## Comparison of point defects in crystals that contain vanadium by change in volume per atom, distance to the site's neighbours and density of states near the Fermi level

Calculated values of change in volume per atom, distance to the site's neighbours and density of states near the Fermi level for 15 point defects in crystals that contain vanadium are collected in the table. All calculations used HSE06 and were run in the unnamed code.

| crystal | crystal structure | defect | change in volume (%) | mean distance to neighbours (Å) | DOS within 0.4 eV of the Fermi level (states/eV per atom) |
|---|---|---|---|---|---|
| V2O3 | R-3c | Sn-doped, cell of 40 atoms | 1.6 | 2.06 | 0.01 |
| VO2 | P4_2/mnm | 12.5% Co | −2.0 | 1.90 | 0.02 |
| V5S4 | I4/m | Ni-doped, cell of 27 atoms | 0.3 | 2.46 | 0.35 |
| VIr3 | Cu3Au type | Co-doped, cell of 32 atoms | −0.8 | 2.64 | 0.36 |
| VB2 | P6/mmm | N-doped, cell of 24 atoms | 0.7 | 1.63 | 0.36 |
| VMo4Si2Ge | I4/mcm | Zn-doped, cell of 32 atoms | 0.0 | 2.61 | 0.43 |
| V3Ir | Pm-3n | 25% Pt | 0.5 | 2.66 | 0.57 |
| VIr | P4/mmm | Ta-doped, cell of 32 atoms | 1.3 | 2.75 | 0.70 |
| VRu | CsCl type | Ti-doped, cell of 32 atoms | 1.3 | 2.59 | 0.79 |
| V3Pt | Pm-3n | Mo-doped, cell of 32 atoms | 0.6 | 2.79 | 0.79 |
| V3Pd | Pm-3n | 8.33% Mo | 1.3 | 2.79 | 0.82 |
| V3Sn | Pm-3n | 4.17% Mo | 0.4 | 2.87 | 0.83 |
| V3Ge | Pm-3n | As-doped, cell of 32 atoms | −0.4 | 2.62 | 0.83 |
| V3Si | Pm-3n | As-doped, cell of 32 atoms | 0.2 | 2.63 | 0.90 |
| V | bcc | Bi-doped, cell of 32 atoms | 2.5 | 2.75 | 0.98 |

Ordered by distance to the site's neighbours, the crystals fall roughly into the same order of density of states near the Fermi level. One departure from this trend concerns Ta-doped VIr and As-doped V3Ge. Although the distance to the site's neighbours of Ta-doped VIr is larger (2.75 Å versus 2.62 Å), its density of states near the Fermi level is lower (0.70 states/eV per atom versus 0.83 states/eV per atom). A further exception is Mo-doped V3Pt, which has a larger distance to the site's neighbours than As-doped V3Si (2.79 Å against 2.63 Å) but a lower density of states near the Fermi level (0.79 states/eV per atom against 0.90 states/eV per atom). Zn-doped VMo4Si2Ge and As-doped V3Si are almost alike in distance to the site's neighbours, at 2.61 Å and 2.63 Å, while their values of density of states near the Fermi level, 0.43 states/eV per atom and 0.90 states/eV per atom, are well apart. At the top of the density of states near the Fermi level scale stands Bi-doped V with 0.98 states/eV per atom, at the bottom Sn-doped V2O3 with 0.01 states/eV per atom.